Computed Poisson's ratio, volume per atom, elastic constant C12 and Debye temperature for a set of crystals that contain strontium

This table collects the Poisson's ratio, volume per atom, elastic constant C12 and Debye temperature of 7 crystals that contain strontium. The values come from PBE+D3(BJ) calculations carried out in CP2K.

\begin{tabular}{lrrrr}
\hline
crystal & Poisson's ratio & volume per atom (Å³) & C12 (GPa) & elastic Debye temperature (K) \\
\hline
SrAgAs (P6\_3/mmc) & 0.23 & 24.435 & 48.7 & 273 \\
Sr3PbO (Pm-3m) & 0.17 & 27.831 & 21.1 & 271 \\
SrGa3 (Cu3Au type) & 0.20 & 22.281 & 24.0 & 272 \\
SrSnO3 (cubic perovskite) & 0.22 & 13.912 & 66.9 & 530 \\
Sr3BiP (Pm-3m) & 0.21 & 37.583 & 6.0 & 227 \\
SrAu2 (P6/mmm) & 0.34 & 24.906 & 88.2 & 159 \\
Sr3BiAs (Pm-3m) & 0.22 & 39.677 & 4.5 & 206 \\
\hline
\end{tabular}

Where the volume per atom is larger, the Debye temperature is mostly lower. Compare Sr3BiP and SrAu2. The volume per atom is larger for Sr3BiP (37.583 Å³) than for SrAu2 (24.906 Å³), while the Debye temperature is higher for Sr3BiP (227 K) than for SrAu2 (159 K). No crystal in the table exceeds the volume per atom of Sr3BiAs, which is 39.677 Å³. None falls below that of SrSnO3, which is 13.912 Å³.